Table of volumes per atom for crystals of two elements

The workflow computed volumes per atom for 11 crystals of two elements. It used revPBE as the method and VASP as the program. The results are collected in the following table. The chemical formula alone gives the mean atomic mass. It is listed for reference, not as a calculated result.

| crystal | mean atomic mass (u) | volume per atom (Å³) |
|---|---|---|
| Al2O3 (R-3c) | 20.39 | 8.9 |
| Pd3B (Cu3Au type) | 82.52 | 13.6 |
| Sn3Se (Cu3Au type) | 108.78 | 27.5 |
| BiTe (rock salt) | 168.29 | 35.2 |
| InSb3 (Fm-3m) | 120.03 | 27.7 |
| LiBr (rock salt) | 43.42 | 22.2 |
| Na3Bi (P6_3/mmc) | 69.49 | 33.1 |
| TiAl3 (I4/mmm) | 32.20 | 16.2 |
| EuS (rock salt) | 92.01 | 25.8 |
| Al2Cu (P4/mmm) | 39.17 | 16.7 |
| Ag2O (Pn-3m) | 77.25 | 19.2 |

In this table, a higher mean atomic mass tends to go with a larger volume per atom. The tendency has exceptions. Compare Pd3B with LiBr. The mean atomic mass is 82.52 u for Pd3B and 43.42 u for LiBr, so it is higher for Pd3B. The volume per atom is 13.6 Å³ for Pd3B and 22.2 Å³ for LiBr, which is smaller for Pd3B.

The comparison of EuS with Na3Bi gives another exception. EuS reaches the higher mean atomic mass of the two, with 92.01 u for EuS and 69.49 u for Na3Bi. For volume per atom, the value of EuS is smaller, with 25.8 Å³ for EuS and 33.1 Å³ for Na3Bi. Averaged over the 3 crystals that contain aluminium, the volume per atom is 13.9 Å³. Averaged over the others, it is 25.5 Å³. For BiTe, the volume per atom is 35.2 Å³. No other crystal in the table reaches this value. At the other end, Al2O3 has the smallest volume per atom, 8.9 Å³.